# Point defects in crystals that contain tantalum: change in volume per atom and distance to the site's neighbours

The table lists 18 point defects in crystals that contain tantalum with their change in volume per atom and distance to the site's neighbours. All values were calculated with PET-MAD-S 1.6 in UPET.

```
crystal	crystal structure	defect	change in volume (%)	mean distance to neighbours (Å)
TiTaAl2	Cmmm	Zr-doped, cell of 36 atoms	1.038	2.9017
Ta2NbW5	P2/m	25% Hf	0.978	2.8231
TaNbN	P3m1	W-doped, cell of 27 atoms	-0.684	2.1857
Ti3TaSi4	Pmmm	6.25% As	1.361	2.8887
TaVC2	P4/mmm	B-doped, cell of 32 atoms	0.432	2.1622
Ta2Si	I4/mcm	6.25% As	0.182	2.6436
Ta3Pb	Pm-3n	Zr-doped, cell of 32 atoms	0.662	3.1358
Ta2VN3	P-6	25% Hf	1.464	2.1843
Ta2NbC3	Immm	Ti-doped, cell of 30 atoms	-0.729	2.2068
TaNbC2	P-3m1	25% O	-0.805	2.1886
Ta3Al5	P4/mmm	20% Si	-2.249	2.8356
TaNbN2	P-6m2	25% V	-2.086	2.1673
Zr3Hf2TaN6	P3m1	25% Nb	-0.674	2.2366
Zr2Ta3C5	C2/m	11.1% Pb	2.488	2.3983
Ta2NbSi6	C222	4.17% Al	0.545	2.8550
Ta2W2Mo	I4mm	25% Nb, +3% biaxial strain in the (001) plane	0.147	3.0128
TaIrSi	Pnma	25% Ga	1.541	2.6165
Ta2Cu3Ag	P3m1	12.5% W	-0.796	2.8149
```

Knowing the change in volume per atom of a crystal here gives no clear hint about its distance to the site's neighbours. The largest change in volume per atom in the table belongs to Zr2Ta3C5 with 11.1% Pb, at 2.488 %. The smallest belongs to Ta3Al5 with 20% Si, at -2.249 %. TaNbC2 with 25% O and Ta2Cu3Ag with 12.5% W agree closely in change in volume per atom, with -0.805 % and -0.796 %. They differ clearly in distance to the site's neighbours, with 2.1886 Å and 2.8149 Å.